This entry recorded the formation energy and minimum optical phonon frequency of 11 crystals that contain rhodium. All values were calculated at the PBE level with the unnamed code.

```json
[
  {"crystal": "Al6CoRh3Ru2", "structure": "Pmmm", "formation energy (eV/atom)": -0.8770, "min. optical phonon at Γ (cm⁻¹)": 87},
  {"crystal": "Al2CoRh", "structure": "P4/mmm", "formation energy (eV/atom)": -0.8265, "min. optical phonon at Γ (cm⁻¹)": 164},
  {"crystal": "TiAlRh", "structure": "P3m1", "formation energy (eV/atom)": -0.4615, "min. optical phonon at Γ (cm⁻¹)": 86},
  {"crystal": "Co5Rh", "structure": "Pmm2", "formation energy (eV/atom)": 0.0302, "min. optical phonon at Γ (cm⁻¹)": 72},
  {"crystal": "AuRhSn2", "structure": "P-3m1", "formation energy (eV/atom)": -0.3314, "min. optical phonon at Γ (cm⁻¹)": 76},
  {"crystal": "CoRh", "structure": "WC type", "formation energy (eV/atom)": 0.0452, "min. optical phonon at Γ (cm⁻¹)": 150},
  {"crystal": "Zn2RhRu", "structure": "Heusler", "formation energy (eV/atom)": -0.0697, "min. optical phonon at Γ (cm⁻¹)": 135},
  {"crystal": "Y3ScRh4", "structure": "Im-3m", "formation energy (eV/atom)": -0.8450, "min. optical phonon at Γ (cm⁻¹)": 73},
  {"crystal": "PtRhPb4", "structure": "I422", "formation energy (eV/atom)": -0.0991, "min. optical phonon at Γ (cm⁻¹)": 53},
  {"crystal": "RhPb", "structure": "NiAs type", "formation energy (eV/atom)": -0.0509, "min. optical phonon at Γ (cm⁻¹)": 99},
  {"crystal": "RhRu3", "structure": "P-6m2", "formation energy (eV/atom)": -0.0015, "min. optical phonon at Γ (cm⁻¹)": 123}
]
```

The formation energy ranged from -0.8770 eV/atom for Al6CoRh3Ru2 to 0.0452 eV/atom for CoRh. The minimum optical phonon frequency and the formation energy showed no evident connection among these crystals. For the 3 crystals that contain aluminium, the mean formation energy came to -0.7217 eV/atom. The remaining crystals averaged -0.1653 eV/atom.